### Computed outward shift of the neighbours, maximum gap near the Fermi level, defect formation energy and maximum shift of a host atom of point defects in crystals that contain selenium

This table gives calculated values of the outward shift of the neighbours, maximum gap near the Fermi level, defect formation energy and maximum shift of a host atom for 10 point defects in crystals that contain selenium. The calculations used r2SCAN+D3(BJ) and were carried out in the unnamed plane-wave code.

```
crystal      crystal structure                                                defect  mean outward shift of neighbours (Å)  max. gap near the Fermi level (eV)  defect formation energy (eV)  max. shift of a host atom (Å)
Ga3InSe2S2                P3m1      S-on-Se antisite (site 1 of 2), cell of 32 atoms                                 -0.03                               1.478                        -0.264                          0.035
Zr2Hf3Se7S3               P3m1      Se-on-S antisite (site 3 of 3), cell of 45 atoms                                  0.04                               0.556                         0.490                          0.051
WMo3Se8                  P-6m2            Se vacancy (site 4 of 4), cell of 47 atoms                                 -0.05                               0.307                         3.267                          0.052
Al3Ga5Se4S4               P3m1     Al-on-Ga antisite (site 2 of 5), cell of 48 atoms                                  0.00                               1.163                        -0.318                          0.057
W2MoSeS5                     –      S vacancy (site 3 of 5), sheet, cell of 26 atoms                                 -0.02                               0.982                         3.242                          0.070
WSeS                        Pm            Se vacancy (site 2 of 4), cell of 23 atoms                                 -0.06                               0.381                         3.269                          0.076
W4Se5S3                     Cm       S-on-W antisite (site 4 of 4), cell of 24 atoms                                  0.04                               0.403                         5.355                          0.124
W2Mo3Se7S3                  Cm     S-on-Mo antisite (next to 6 Se), cell of 30 atoms                                  0.06                               0.319                         5.181                          0.152
Se                      P3_121                          Se vacancy, cell of 26 atoms                                 -0.34                               0.436                         1.428                          0.415
GaIn3Se3S                 P3m1  In vacancy (next to 1 In and 3 Se), cell of 31 atoms                                  0.06                               0.444                         3.204                          1.290
```

The maximum gap near the Fermi level ranges from 0.307 eV for the Se vacancy in WMo3Se8 to 1.478 eV for the S-on-Se antisite in Ga3InSe2S2. The table shows a tendency for the defect formation energy to decrease as the maximum gap near the Fermi level increases, such that crystals with a larger maximum gap near the Fermi level mostly have a lower defect formation energy.

One deviation concerns the S-on-W antisite in W4Se5S3 and the Se vacancy in WMo3Se8. The maximum gap near the Fermi level is larger for the S-on-W antisite in W4Se5S3, at 0.403 eV against 0.307 eV, but the defect formation energy of the S-on-W antisite in W4Se5S3, 5.355 eV, is higher than that of the Se vacancy in WMo3Se8, 3.267 eV. On average, the maximum gap near the Fermi level is 1.028 eV for the 3 crystals that contain gallium and 0.483 eV for the others.